For 7 point defects in crystals that contain aluminium, the change in volume per atom, distance to the site's neighbours and density of states near the Fermi level were calculated with PBE+D3 using CP2K 2026.2. The results are tabulated below.

| crystal | crystal structure | defect | change in volume (%) | mean distance to neighbours (Å) | DOS within 0.4 eV of the Fermi level (states/eV per atom) |
|---|---|---|---|---|---|
| SrAl2 | cubic Laves | 12.5% Ba | 1.18 | 3.477 | 0.49 |
| KNa3Al2In2 | P-4m2 | Pb-doped, cell of 32 atoms | 0.73 | 3.266 | 0.24 |
| AlInSbP | R3m | Se-doped, cell of 28 atoms | 2.05 | 2.743 | 0.15 |
| AlCu3 | Pmmn | 25% Zn | −0.19 | 2.576 | 0.30 |
| AlInSbAs | R3m | Ge-doped, cell of 28 atoms | −0.55 | 2.560 | 0.13 |
| CaAlSi | P-6m2 | Ge-doped, cell of 24 atoms | 0.47 | 2.449 | 0.33 |
| Al2PN | R-3m | 25% C | −0.31 | 2.095 | 0.19 |

The largest distance to the site's neighbours in the table was found for SrAl2 with 12.5% Ba, at 3.477 Å. The smallest distance to the site's neighbours was that of Al2PN with 25% C, at 2.095 Å. The table showed a tendency for the change in volume per atom to be larger in crystals whose distance to the site's neighbours was larger. One case ran the other way: SrAl2 with 12.5% Ba, with the larger distance to the site's neighbours (3.477 Å against 2.743 Å for Se-doped AlInSbP), had a change in volume per atom of 1.18 %, smaller than the 2.05 % of Se-doped AlInSbP.